The table lists longitudinal speed of sound, Young's modulus and minimum optical phonon frequency for 13 crystals that contain zirconium, calculated with SevenNet-l3i5 in SevenNet.

| crystal | structure | longitudinal speed of sound (km/s) | Young's modulus (GPa) | min. optical phonon at Γ (cm⁻¹) |
|---|---|---|---|---|
| ZrAg2PbTe4 | Cmm2 | 1.702 | 9.5 | 27.5 |
| Zr2CoCu | Pm | 4.277 | 45.5 | 78.9 |
| Zr3Al3Ag2Pd | P-62m | 4.774 | 76.9 | 76.7 |
| Sr2ZrTiO6 | Amm2 | 5.950 | 101.3 | 64.5 |
| ZrAl6W | C2/m | 5.631 | 101.8 | 95.8 |
| ZrVC | R3m | 5.920 | 128.2 | 179.4 |
| Zr2HfPb3O9 | P3m1 | 4.693 | 129.9 | 30.1 |
| ZrNb2Co7Mo3 | R3m | 5.827 | 182.6 | 81.8 |
| Zr3NbO8 | Pmmm | 7.768 | 223.1 | -209.7 |
| Ba3Zr2HfO9 | P4/mmm | 6.405 | 228.5 | 62.8 |
| ZrMoN2 | P-3m1 | 7.586 | 241.3 | 83.2 |
| ZrHf3N4 | Pm-3m | 5.902 | 311.3 | 117.3 |
| ZrHfN2 | P4/mmm | 6.343 | 313.1 | 140.2 |

Of all entries, Zr3NbO8 has the highest longitudinal speed of sound (7.768 km/s) and ZrAg2PbTe4 the lowest (1.702 km/s). A higher longitudinal speed of sound tends to go with a higher Young's modulus.

Compare Sr2ZrTiO6 with Zr2HfPb3O9. With 5.950 km/s, Sr2ZrTiO6 has the higher longitudinal speed of sound (against 4.693 km/s), yet its Young's modulus of 101.3 GPa is lower than the 129.9 GPa of Zr2HfPb3O9. The tendency also fails for Zr3NbO8 and ZrHf3N4. Although the longitudinal speed of sound of Zr3NbO8 is higher (7.768 km/s against 5.902 km/s), its Young's modulus is lower (223.1 GPa against 311.3 GPa). Longitudinal speed of sound barely separates Sr2ZrTiO6 from ZrHf3N4 (5.950 km/s, 5.902 km/s). Young's modulus does: 101.3 GPa against 311.3 GPa. Imaginary frequencies are listed as negative values. Where one appears, the structure is not stable in this form.